Sheets that contain sulfur: computed layer spacing and mean nearest-neighbour distance

Using SevenNet at the SevenNet-l3i5+D3(BJ) level, we obtain the layer spacing and mean nearest-neighbour distance of 9 sheets that contain sulfur, listed in the table.

| crystal | form | layer spacing (Å) | mean nearest-neighbour distance (Å) |
|---|---|---|---|
| GaS | 2 layers | 7.647 | 2.3419 |
| MoSeS | 4 layers | 6.112 | 2.4499 |
| HfTiS4 | 2 layers | 5.667 | 2.4529 |
| Hf2TiS6 | 2 layers | 5.716 | 2.4737 |
| Ga3In3Se4S2 | 2 layers | 8.156 | 2.4848 |
| MoTeS | 4 layers | 6.454 | 2.5233 |
| InS | turned 180°, S over S | 8.719 | 2.5332 |
| ZrSn3S8 | 2 layers | 5.695 | 2.5748 |
| SnS2 | 3 layers | 5.887 | 2.5805 |

Among the crystals, InS reaches the largest layer spacing with 8.719 Å, while HfTiS4 shows the smallest layer spacing with 5.667 Å. The layer spacing does not follow the mean nearest-neighbour distance in any clear way across these crystals.